**Minimum optical phonon frequency and shear modulus computed for crystals of space group C2**

For 16 crystals of space group C2, the minimum optical phonon frequency and shear modulus were calculated at the PET-OMat-S level using UPET. The results are collected in the following table. The mean atomic mass follows from the formula alone and is not computed.

```
crystal      mean atomic mass (u)  min. optical phonon at Γ (cm⁻¹)  shear modulus (GPa)
Cu3Pt7                     155.62                             51.3                   58
TaInAs                     123.56                             50.0                   44
ZnHg2Se3                   117.25                             29.0                    8
Ti2TaAl2W3                 110.27                             69.5                   72
Ta3Si2Ge4                   98.84                             89.5                  103
Au4N3Cl3                    93.63                             61.3                   21
Cu3Pd7                      93.56                             76.6                   44
Ga2In4SbAs5                 91.26                             49.6                   27
Ta2W2MoN5                   89.56                            142.5                  172
AlInCdTe2S2                 81.93                             47.6                   16
W2MoSi4Ge2                  80.14                            125.5                  114
ScAlCdTe2S2                 71.95                             42.9                   12
Co4SiGe7                    64.35                            110.2                   60
TiTaSi3Ge                   64.28                            135.2                  108
Na2HfWO6                    50.43                             92.2                   29
NaFeP2S7                    33.20                             41.5                    8
```

The minimum optical phonon frequency and the shear modulus tend to rise together: where the minimum optical phonon frequency is higher, the shear modulus is usually higher too. The trend does not hold for every pair. Na2HfWO6 has the higher minimum optical phonon frequency (92.2 cm⁻¹ against 51.3 cm⁻¹), yet its shear modulus is lower than that of Cu3Pt7 (29 GPa against 58 GPa). The tendency fails for Au4N3Cl3 and TaInAs too. Although the minimum optical phonon frequency of Au4N3Cl3, 61.3 cm⁻¹, is higher than that of TaInAs, 50.0 cm⁻¹, the shear modulus of Au4N3Cl3, 21 GPa, is lower than that of TaInAs, 44 GPa.